## Minimum direct gap, ionisation energy and surface energy of films that contain scandium

Below are the minimum direct gap, ionisation energy and surface energy of 9 films that contain scandium. All values were calculated with PBE using CP2K.

| crystal | crystal structure | film | minimum direct gap (eV) | ionisation energy (eV) | surface energy (J/m²) |
|---|---|---|---|---|---|
| Sc2SeC(11-20) | R3m | 9.5 Å | 0.83 | 3.802 | 0.62 |
| Sc3AlIn2N6(100) | C2/m | 20.3 Å | 1.76 | 3.894 | 0.75 |
| ScPO4(100) | I-4 | 14.3 Å | 2.67 | 6.863 | 0.82 |
| YScInN3(010) | Imm2 | 9.5 Å | 1.42 | 3.934 | 0.87 |
| LaScO3(001) | Pnma | 11.4 Å | 3.64 | 5.433 | 1.10 |
| Y2ScNbO7(010) | Cm | 4.8 Å | 3.26 | 4.980 | 1.23 |
| ScAlN2(11-20) | P3m1 | 10.0 Å | 2.28 | 4.207 | 1.37 |
| ScAlO3(11-20) | R-3 | 5.1 Å | 3.36 | 6.334 | 1.42 |
| Y2ScInN4(11-20) | R-3m | 5.1 Å | 0.32 | 3.338 | 2.20 |

On the whole, the ionisation energy follows the minimum direct gap upward, although some crystals may not fit the trend. Compare LaScO3(001) with ScPO4(100). The minimum direct gap is larger for LaScO3(001) (3.64 eV against 2.67 eV), but the ionisation energy of LaScO3(001) is lower (5.433 eV against 6.863 eV). The mean minimum direct gap is 3.23 eV among the 4 crystals that contain oxygen and 1.32 eV among those that don't. The minimum direct gap is largest for LaScO3(001) and smallest for Y2ScInN4(11-20), with values of 3.64 eV and 0.32 eV.